# Density, effective electron mass, minimum direct gap and volume per atom for a set of crystals of space group Cm

Calculations with rVV10 in the unnamed code gave the density, effective electron mass, minimum direct gap and volume per atom of the 9 crystals of space group Cm in this table.

| crystal | density (g/cm³) | electron mass (mₑ) | minimum direct gap (eV) | volume per atom (Å³) |
|---|---|---|---|---|
| NaCNO | 2.0 | 0.65 | 4.338 | 13.757 |
| Al3B4N7 | 2.4 | 0.47 | 3.252 | 11.190 |
| Ge4NClF4 | 3.4 | 0.60 | 2.499 | 20.184 |
| InB2PN2 | 3.6 | 0.38 | 1.537 | 14.841 |
| Sn4NClF4 | 4.5 | 0.42 | 1.733 | 21.988 |
| Sc4Te5Se | 5.1 | 0.66 | 0.415 | 29.392 |
| ScBiSb2Te6 | 6.2 | 0.35 | 0.565 | 33.966 |
| Pb4NClF4 | 7.1 | 0.70 | 1.950 | 22.349 |
| WMoTe2S2 | 7.2 | 0.55 | 0.905 | 22.970 |

Where the minimum direct gap is larger, the volume per atom tends to be smaller. An exception: Pb4NClF4 has a larger minimum direct gap than InB2PN2 (1.950 eV against 1.537 eV), and still its volume per atom of 22.349 Å³ is larger than that of InB2PN2, 14.841 Å³. For the 6 crystals that contain nitrogen, the mean minimum direct gap is 2.551 eV. For the rest it is 0.628 eV. Across Ge4NClF4 2.499 eV, Sn4NClF4 1.733 eV, Pb4NClF4 1.950 eV, where one element moves down its group, the minimum direct gap shows no steady trend.